The density of states near the Fermi level and work function of 14 films that contain cobalt are shown below. They were computed with VASP 6.6.1 at the PBEsol level. All structures were first relaxed with PBE. The values were then calculated on these structures.

```json
[
  {"crystal": "CoAgAs4(010)", "crystal structure": "P2_1/c", "film": "12.0 Å", "DOS within 0.2 eV of the Fermi level (states/eV per atom)": 0.379, "work function (eV)": 4.75},
  {"crystal": "TiCo(110)", "crystal structure": "CsCl type", "film": "12.7 Å", "DOS within 0.2 eV of the Fermi level (states/eV per atom)": 0.895, "work function (eV)": 4.18},
  {"crystal": "CoNi2Si6(100)", "crystal structure": "I4/mmm", "film": "7.6 Å", "DOS within 0.2 eV of the Fermi level (states/eV per atom)": 0.280, "work function (eV)": 4.96},
  {"crystal": "CoMoSi(110)", "crystal structure": "half-Heusler", "film": "3.9 Å", "DOS within 0.2 eV of the Fermi level (states/eV per atom)": 1.131, "work function (eV)": 4.67},
  {"crystal": "CoNiMo2(110)", "crystal structure": "Pmmm", "film": "4.3 Å", "DOS within 0.2 eV of the Fermi level (states/eV per atom)": 1.324, "work function (eV)": 4.92},
  {"crystal": "Cr5Co2(001)", "crystal structure": "–", "film": "10 Å, Co at the surface", "DOS within 0.2 eV of the Fermi level (states/eV per atom)": 0.983, "work function (eV)": 4.46},
  {"crystal": "CoPdSi2(001)", "crystal structure": "P2_1", "film": "9.3 Å", "DOS within 0.2 eV of the Fermi level (states/eV per atom)": 0.588, "work function (eV)": 4.80},
  {"crystal": "Co3NiCu2(100)", "crystal structure": "C2/m", "film": "8.3 Å", "DOS within 0.2 eV of the Fermi level (states/eV per atom)": 1.357, "work function (eV)": 5.09},
  {"crystal": "CoNiGe2(010)", "crystal structure": "Pmc2_1", "film": "17.8 Å", "DOS within 0.2 eV of the Fermi level (states/eV per atom)": 0.399, "work function (eV)": 4.49},
  {"crystal": "CoAuGe2(100)", "crystal structure": "Pmn2_1", "film": "5.5 Å", "DOS within 0.2 eV of the Fermi level (states/eV per atom)": 0.599, "work function (eV)": 4.59},
  {"crystal": "Co2MoB4(001)", "crystal structure": "Immm", "film": "12.4 Å", "DOS within 0.2 eV of the Fermi level (states/eV per atom)": 0.416, "work function (eV)": 5.11},
  {"crystal": "CoPtSi4(11-20)", "crystal structure": "R-3m", "film": "5.9 Å", "DOS within 0.2 eV of the Fermi level (states/eV per atom)": 0.484, "work function (eV)": 4.95},
  {"crystal": "CoPdAs(010)", "crystal structure": "Pnma", "film": "3.7 Å", "DOS within 0.2 eV of the Fermi level (states/eV per atom)": 0.963, "work function (eV)": 4.78},
  {"crystal": "Fe2CoAg(110)", "crystal structure": "Pmmm", "film": "8.6 Å", "DOS within 0.2 eV of the Fermi level (states/eV per atom)": 1.069, "work function (eV)": 4.76}
]
```

The work function does not follow the density of states near the Fermi level in any clear way here. The lowest density of states near the Fermi level is found for CoNi2Si6(100), with 0.280 states/eV per atom. The highest is found for Co3NiCu2(100), with 1.357 states/eV per atom.